For each of 8 films that contain oxygen, the table shows the electron affinity, band gap and ionisation energy. These figures were computed with PBEsol, using CP2K. Before these calculations, the structures had been relaxed with r2SCAN.

```json
[
  {"crystal": "MgBi2O6(100)", "crystal structure": "P4_2/mnm", "film": "9.7 Å", "electron affinity (eV)": 7.3, "band gap (eV)": 0.461, "ionisation energy (eV)": 7.8},
  {"crystal": "HfMoN2O2(001)", "crystal structure": "C2/m", "film": "13.0 Å", "electron affinity (eV)": 5.8, "band gap (eV)": 1.230, "ionisation energy (eV)": 7.0},
  {"crystal": "KLaTiO4(100)", "crystal structure": "P4/nmm", "film": "5.7 Å", "electron affinity (eV)": 1.9, "band gap (eV)": 2.354, "ionisation energy (eV)": 4.2},
  {"crystal": "ScTaO4(010)", "crystal structure": "P-1", "film": "10.2 Å", "electron affinity (eV)": 1.0, "band gap (eV)": 2.761, "ionisation energy (eV)": 3.7},
  {"crystal": "Li5AlO4(010)", "crystal structure": "Pmmn", "film": "12.8 Å", "electron affinity (eV)": 1.6, "band gap (eV)": 3.315, "ionisation energy (eV)": 4.9},
  {"crystal": "HfO2(110)", "crystal structure": "I4_1/amd", "film": "7.0 Å", "electron affinity (eV)": 2.4, "band gap (eV)": 3.511, "ionisation energy (eV)": 5.9},
  {"crystal": "RbSrCO3F(11-20)", "crystal structure": "P-6m2", "film": "13.2 Å", "electron affinity (eV)": 1.6, "band gap (eV)": 3.633, "ionisation energy (eV)": 5.2},
  {"crystal": "BaTeO3(001)", "crystal structure": "P2_1/m", "film": "6.8 Å", "electron affinity (eV)": 1.4, "band gap (eV)": 3.639, "ionisation energy (eV)": 5.0}
]
```

At one end of the ionisation energy column stands MgBi2O6(100) with 7.8 eV. At the other end stands ScTaO4(010) with 3.7 eV. The ionisation energy mostly follows the electron affinity. A larger electron affinity usually comes with a higher ionisation energy. KLaTiO4(100) and BaTeO3(001) go against this. Although KLaTiO4(100) has the larger electron affinity of the two (1.9 eV and 1.4 eV), its ionisation energy of 4.2 eV is lower than the 5.0 eV of BaTeO3(001).